For 7 point defects in crystals that contain oxygen, the maximum atomic spin moment and maximum gap near the Fermi level were calculated with PW91 in VASP and are given in the table. Before these calculations, the structures were relaxed with r2SCAN.

| crystal | crystal structure | defect | max. spin moment of an atom (μB) | max. gap near the Fermi level (eV) |
|---|---|---|---|---|
| LaInCu2O4 | C2/m | Hg-doped, cell of 32 atoms | 0.15 | 1.35 |
| Na3ClO | Pm-3m | S-doped, cell of 40 atoms | 0.12 | 2.36 |
| MgO | rock salt | F interstitial, cell of 55 atoms | 0.56 | 2.74 |
| LiTaO3 | R3c | Hg-doped, cell of 70 atoms | 0.40 | 3.04 |
| Na2SO4 | Fddd | F-doped, cell of 28 atoms | 0.26 | 3.21 |
| CaZnC2O6 | R-3 | Al-doped, cell of 40 atoms | 0.15 | 3.79 |
| Si3GeO8 | C2 | Al-doped, cell of 48 atoms | 0.17 | 4.78 |

Within this table, the maximum gap near the Fermi level cannot be read from the maximum atomic spin moment. The values of maximum gap near the Fermi level span from 4.78 eV for Al-doped Si3GeO8 down to 1.35 eV for Hg-doped LaInCu2O4.